Calculated density and volume per atom of crystals that contain vanadium

Below are 12 crystals that contain vanadium with their density and volume per atom. The values come from calculations with TPSS, run in VASP. The calculations do not give the mean atomic mass. The formula does.

| crystal | structure | density (g/cm³) | volume per atom (Å³) | mean atomic mass (u) |
|---|---|---|---|---|
| VSi2BiO8 | I-4m2 | 5.523 | 11.127 | 37.01 |
| ZrVCN | R3m | 6.541 | 10.674 | 42.05 |
| NbVC | P3m1 | 6.866 | 12.564 | 51.95 |
| HfVF6 | Fm-3m | 4.232 | 16.842 | 42.93 |
| Nb2VCN2 | P-3m1 | 7.453 | 10.277 | 46.13 |
| V2In | I4/mmm | 7.600 | 15.783 | 72.23 |
| Cs2BaV4O12 | P4/mmm | 3.436 | 20.321 | 42.05 |
| VN | wurtzite | 5.028 | 10.724 | 32.47 |
| TaNb2V3N6 | P-6 | 7.808 | 10.698 | 50.30 |
| Cs2CaV4O12 | P4/mmm | 3.368 | 18.206 | 36.93 |
| VMn | CsCl type | 7.593 | 11.578 | 52.94 |
| VWC2 | Pmm2 | 10.889 | 9.867 | 64.70 |

The mean atomic mass and the density tend to rise together. A higher mean atomic mass mostly goes with a higher density. HfVF6 is an exception. Its mean atomic mass is higher than that of VSi2BiO8 (42.93 u against 37.01 u). But its density is lower: 4.232 g/cm³ against 5.523 g/cm³. Density is mean atomic mass divided by volume per atom. HfVF6 has heavier atoms than VSi2BiO8. But its volume per atom is 16.842 Å³, against 11.127 Å³. So HfVF6 is the less dense one. Among the crystals, 3 contain oxygen. On average, their density is 4.109 g/cm³. The remaining crystals average 7.112 g/cm³. The largest value of the density is 10.889 g/cm³, for VWC2. The smallest is 3.368 g/cm³, for Cs2CaV4O12.